We computed the Poisson's ratio, Young's modulus, elastic constant C44 and elastic constant C11 of 7 crystals that contain zinc with MACE-MPA-0 in MACE. The values are listed below.

| crystal | structure | Poisson's ratio | Young's modulus (GPa) | C44 (GPa) | C11 (GPa) |
|---|---|---|---|---|---|
| ZnAl4CdO8 | F-43m | 0.312 | 197.5 | 111 | 231.1 |
| TiZn2Ni | Heusler | 0.346 | 114.0 | 101 | 135.6 |
| ZnSiN2 | P3m1 | 0.276 | 222.3 | 63 | 289.2 |
| HfZn2O4 | spinel | 0.354 | 123.3 | 60 | 181.1 |
| Zn3Au | P-6m2 | 0.370 | 60.6 | 30 | 90.3 |
| ZnAlAu | half-Heusler | 0.408 | 47.7 | 25 | 99.0 |
| Zn5CdSeS5 | P3m1 | 0.313 | 70.5 | 22 | 99.7 |

Looking down the table, one sees that the elastic constant C11 mostly follows the Young's modulus: crystals with a higher Young's modulus usually have a higher elastic constant C11. The trend does not hold for Zn3Au and ZnAlAu. Although Zn3Au has the higher Young's modulus of the two (60.6 GPa against 47.7 GPa), its elastic constant C11 is lower than that of ZnAlAu (90.3 GPa against 99.0 GPa). The Young's modulus is highest for ZnSiN2 (222.3 GPa) and lowest for ZnAlAu (47.7 GPa).